# Lattice parameter c, effective electron mass, maximum zone-centre phonon frequency without LO shift and lattice parameter b for a set of crystals of space group P2/c

This table covers 7 crystals of space group P2/c. For each, it gives the lattice parameter c, effective electron mass, maximum zone-centre phonon frequency without LO shift and lattice parameter b, calculated with r2SCAN in the unnamed plane-wave code.

<table>
<tr><th>crystal</th><th>c (Å)</th><th>electron mass (mₑ)</th><th>max. phonon at Γ, no LO shift (cm⁻¹)</th><th>b (Å)</th></tr>
<tr><td>MgWO4</td><td>4.923</td><td>2.2</td><td>921.22</td><td>5.687</td></tr>
<tr><td>NbTlO4</td><td>5.222</td><td>0.9</td><td>775.29</td><td>5.900</td></tr>
<tr><td>YTaO4</td><td>5.305</td><td>1.7</td><td>815.43</td><td>5.460</td></tr>
<tr><td>NbBiO4</td><td>5.379</td><td>1.3</td><td>741.30</td><td>5.639</td></tr>
<tr><td>LaTaO4</td><td>5.480</td><td>1.6</td><td>793.07</td><td>5.721</td></tr>
<tr><td>ZrTiO4</td><td>5.772</td><td>0.8</td><td>813.92</td><td>5.508</td></tr>
<tr><td>ZrHfO4</td><td>6.016</td><td>0.6</td><td>797.63</td><td>5.662</td></tr>
</table>

A trend links the two properties. When the effective electron mass is larger, the lattice parameter c is usually smaller. LaTaO4 and NbTlO4 go against this trend. The effective electron mass of LaTaO4 is larger (1.6 mₑ against 0.9 mₑ). Yet its lattice parameter c is larger: 5.480 Å against 5.222 Å.